**Computed values of density of states near the Fermi level, work function and mean nearest-neighbour distance across films that contain indium**

The following table contains 10 films that contain indium. For each, the density of states near the Fermi level, work function and mean nearest-neighbour distance were computed with PBE in VASP 6.6.1.

| crystal | crystal structure | film | DOS within 0.2 eV of the Fermi level (states/eV per atom) | work function (eV) | mean nearest-neighbour distance (Å) |
|---|---|---|---|---|---|
| InPb(11-20) | R-3m | 14.0 Å | 0.539 | 3.676 | 3.32 |
| In2Sb3(10-11) | P-3m1 | 14.3 Å | 0.329 | 4.225 | 3.01 |
| InAg3(111) | Cu3Au type | 7.3 Å | 0.452 | 4.367 | 2.97 |
| InAg(100) | – | 7 Å, In at the surface | 0.428 | 4.135 | 2.96 |
| InP(10-10) | – | 10 Å, P at the surface | 0.485 | 5.318 | 2.75 |
| In4CoAu(11-20) | R-3m | 6.8 Å | 0.716 | 4.240 | 2.67 |
| LiInCdNi(110) | F-43m | 4.5 Å | 0.644 | 3.759 | 2.65 |
| InNiCu(11-20) | P3m1 | 8.4 Å | 0.527 | 4.431 | 2.59 |
| InNi3(111) | Cu3Au type | 8.6 Å | 1.117 | 4.575 | 2.55 |
| LiInO(110) | – | 9 Å, In at the surface | 0.163 | 4.110 | 2.12 |

For the crystals listed, the mean nearest-neighbour distance gives no reliable indication of the work function.